## Computed values of density and volume per atom, crystals of three elements

This table holds the calculated density and volume per atom of 9 crystals of three elements. The calculations were done in VASP at the PBE level. No calculation is involved in the mean atomic mass. It is fixed by the formula.

\begin{tabular}{lrrr}
\hline
crystal & density (g/cm³) & volume per atom (Å³) & mean atomic mass (u) \\
\hline
LiBeAl (P3m1) & 1.8 & 13.6 & 14 \\
CsVH3 (P6\_3/mmc) & 3.3 & 18.6 & 37 \\
Be2SbP3 (P1) & 3.6 & 17.9 & 39 \\
InSi2B3 (P-3m1) & 3.7 & 15.3 & 34 \\
Al3InAs4 (P-43m) & 4.1 & 24.9 & 62 \\
Zn2Sb3O2 (P4/mmm) & 5.3 & 23.5 & 75 \\
HoSbTe3 (P4/mmm) & 6.3 & 35.4 & 134 \\
Nb2PdSe4 (P-4m2) & 7.5 & 19.2 & 87 \\
HfMoO4 (I4/mmm) & 8.8 & 10.6 & 56 \\
\hline
\end{tabular}

Of all crystals here, HfMoO4 comes out with the smallest volume per atom, 10.6 Å³. At the other end is HoSbTe3, with 35.4 Å³. Crystals with a larger volume per atom mostly have a higher mean atomic mass as well. This does not hold for CsVH3 and HfMoO4. The volume per atom of CsVH3 is larger (18.6 Å³ against 10.6 Å³), but its mean atomic mass of 37 u is lower than the 56 u of HfMoO4. The mean volume per atom is 25.6 Å³ for the 3 crystals that contain antimony and 17.0 Å³ for all others.